Calculated density of states near the Fermi level, density and volume per atom for crystals of four elements

For 18 crystals of four elements I calculated the density of states near the Fermi level, density and volume per atom with r2SCAN, using VASP 6.6.1. The results are in the table below.

| crystal | structure | DOS within 0.2 eV of the Fermi level (states/eV per atom) | density (g/cm³) | volume per atom (Å³) |
|---|---|---|---|---|
| Cs2PtSn2S4 | Fmmm | 0.58 | 4.6 | 33.3 |
| CdHg2SnSe4 | Pmmm | 0.19 | 8.1 | 24.3 |
| HfGeSnC | R3m | 0.42 | 8.1 | 19.7 |
| NiCuAgBi | F-43m | 0.35 | 10.9 | 16.8 |
| HfTiSiGe | P2_1/m | 0.37 | 8.3 | 16.4 |
| NiCu2Ag3Sn2 | Pmm2 | 0.34 | 9.5 | 16.3 |
| Sr2NbPbO6 | Fm-3m | 0.18 | 6.3 | 15.1 |
| Ti2PdPtSi4 | Pm | 0.38 | 7.2 | 14.7 |
| SrCaTa2O6 | P4/mmm | 0.24 | 7.5 | 13.0 |
| Ca2NbSnO6 | I4/m | 0.61 | 5.1 | 12.7 |
| ZrNbCN | R3m | 0.33 | 7.4 | 11.7 |
| Zr3HfNbN5 | Imm2 | 0.35 | 8.7 | 11.7 |
| ZrNb3C2N2 | Pm | 0.53 | 7.6 | 11.6 |
| Na2TiMoO6 | P4/mmm | 0.08 | 4.1 | 11.5 |
| AlBPN | R3m | 0.15 | 3.0 | 11.5 |
| Hf2Ti2NbC5 | Imm2 | 0.19 | 8.9 | 11.3 |
| HfTiCN | P4/mmm | 0.30 | 9.5 | 11.1 |
| Nb3VWC5 | R3m | 0.45 | 9.0 | 10.6 |

Density ranges from 3.0 g/cm³ for AlBPN up to 10.9 g/cm³ for NiCuAgBi. Between density and density of states near the Fermi level there is no clear pattern in this table. For Hf2Ti2NbC5 the density is 8.9 g/cm³ and for Nb3VWC5 it is 9.0 g/cm³, nearly the same, while the density of states near the Fermi level is 0.19 states/eV per atom for Hf2Ti2NbC5 and 0.45 states/eV per atom for Nb3VWC5. For the crystals that contain oxygen, 4 in all, the density averages 5.8 g/cm³. For the remaining ones it averages 7.9 g/cm³.

Whether these crystals can all be made is outside what the calculations show, and a few of them exist only on paper.